# A table of net spin moments per atom for crystals of four elements

Using Quantum ESPRESSO with PBE, we obtained the net spin moments per atom of 9 crystals of four elements, listed below. We list the mean atomic mass for reference. It follows from the formula.

| crystal | net moment per atom (μB) | mean atomic mass (u) |
|---|---|---|
| K2NaCrF6 (Fm-3m) | 0.3 | 26.72 |
| FeCoNiRe (Pmmm) | 0.3 | 89.92 |
| CrFeCo2P2 (P-62m) | 0.6 | 47.94 |
| Ba2SrIrO6 (Fm-3m) | 0.3 | 65.05 |
| HfTi2PbO6 (R32) | 0.2 | 57.74 |
| Ni2PtTeO6 (R3) | 0.4 | 53.61 |
| MnFeNiPd (Ama2) | 1.9 | 68.97 |
| SrCoSO (Pmmm) | 0.5 | 48.65 |
| BaCaRu2O6 (I-42m) | 0.4 | 47.55 |

Across these crystals, the net spin moment per atom gives little guide to the mean atomic mass. The 3 crystals that contain iron have a mean net spin moment per atom of 0.9 μB, compared with 0.3 μB for the rest. The net spin moment per atom is largest for MnFeNiPd (1.9 μB) and smallest for HfTi2PbO6 (0.2 μB).